## The volume per atom, formation energy and density of crystals that contain niobium

In the following table I have gathered the volume per atom, formation energy and density of 9 crystals that contain niobium, which were obtained from OFR2 calculations carried out in VASP 6.6.1. The column for mean atomic mass follows from the formula alone and is therefore not a calculated result.

| crystal | volume per atom (Å³) | formation energy (eV/atom) | mean atomic mass (u) | density (g/cm³) |
|---|---|---|---|---|
| KNbO3 (P4mm) | 12.8 | -2.657 | 36 | 4.7 |
| CsNbO3 (P4mm) | 17.6 | -2.571 | 55 | 5.2 |
| NbInO4 (P2/c) | 12.1 | -2.384 | 45 | 6.2 |
| Nb6AlSn (Pm-3) | 17.7 | -0.205 | 88 | 8.2 |
| Nb2Cr3Mo (R-3m) | 14.3 | 0.050 | 73 | 8.4 |
| TaNb7 (I4/mmm) | 17.7 | -0.005 | 104 | 9.8 |
| Nb7W (I4/mmm) | 17.4 | -0.017 | 104 | 10.0 |
| TaNb (R-3m) | 18.2 | 0.116 | 137 | 12.5 |
| Ta5Nb (R-3m) | 18.3 | 0.120 | 166 | 15.1 |

Crystals with a higher density tend to have a higher formation energy as well, although this is a general tendency and not a strict rule. When Nb7W and Nb2Cr3Mo are compared, the tendency is reversed: Nb7W has the higher density, 10.0 g/cm³ against 8.4 g/cm³, yet its formation energy is lower, -0.017 eV/atom against 0.050 eV/atom.

The formation energy ranges from -2.657 eV/atom for KNbO3, which has the lowest formation energy, up to 0.120 eV/atom for Ta5Nb, which has the highest formation energy. A mean formation energy of -2.537 eV/atom is found for the 3 crystals that contain oxygen, against 0.010 eV/atom for all the others.